**Band gap, formation energy and density of states near the Fermi level of crystals of space group R3m that contain chlorine**

The following table holds calculated values. It gives the band gap, formation energy and density of states near the Fermi level for 14 crystals of space group R3m that contain chlorine. The calculations used PBE in Quantum ESPRESSO. The column for mean atomic mass needs no calculation. It is taken from the chemical formula. PBE usually gives band gaps that are smaller than those measured.

```
crystal      band gap (eV)  mean atomic mass (u)  formation energy (eV/atom)  DOS within 0.2 eV of the Fermi level (states/eV per atom)
Y2ClF                 0.00                 58.07                       -1.98                                                        1.7
Y2Ni3PCl              0.00                 60.05                       -0.61                                                        0.5
Y2Ni3AsCl             0.00                 66.32                       -0.56                                                        0.6
Ni3Sn2PCl             0.00                 68.56                       -0.28                                                        0.5
NiAgAsCl              0.00                 69.23                       -0.14                                                        0.6
Y2Ni3SbCl             0.00                 73.01                       -0.51                                                        0.7
BaHfSiCl              0.00                 94.84                       -0.74                                                        0.5
Cs2RhI3Cl3            0.00                 95.09                       -1.08                                                        1.0
Ag2Hg3BrCl4           0.00                103.92                       -0.31                                                        0.6
Cs2IrI3Cl3            0.00                105.01                       -1.05                                                        0.8
BaHfGeCl              0.00                105.98                       -0.79                                                        0.6
Hg2PCl                0.00                116.90                       -0.15                                                        0.2
Hg2AsCl               0.00                127.89                       -0.18                                                        0.2
Hg2BiCl               0.00                161.40                       -0.15                                                        0.2
```

The table shows a tendency. The formation energy mostly falls as the density of states near the Fermi level grows. NiAgAsCl and Y2Ni3PCl form an exception. NiAgAsCl has the higher density of states near the Fermi level of the two, with 0.6 states/eV per atom against 0.5 states/eV per atom. Its formation energy, however, is higher, with -0.14 eV/atom against -0.61 eV/atom. Another counterexample involves Ag2Hg3BrCl4 and BaHfSiCl. Of the two, Ag2Hg3BrCl4 has the higher density of states near the Fermi level: 0.6 states/eV per atom, while BaHfSiCl has 0.5 states/eV per atom. Still, Ag2Hg3BrCl4 has a formation energy of -0.31 eV/atom, which is higher than the -0.74 eV/atom of BaHfSiCl. 4 crystals in the table contain mercury. Their mean formation energy is -0.20 eV/atom. The mean for the other crystals is -0.77 eV/atom.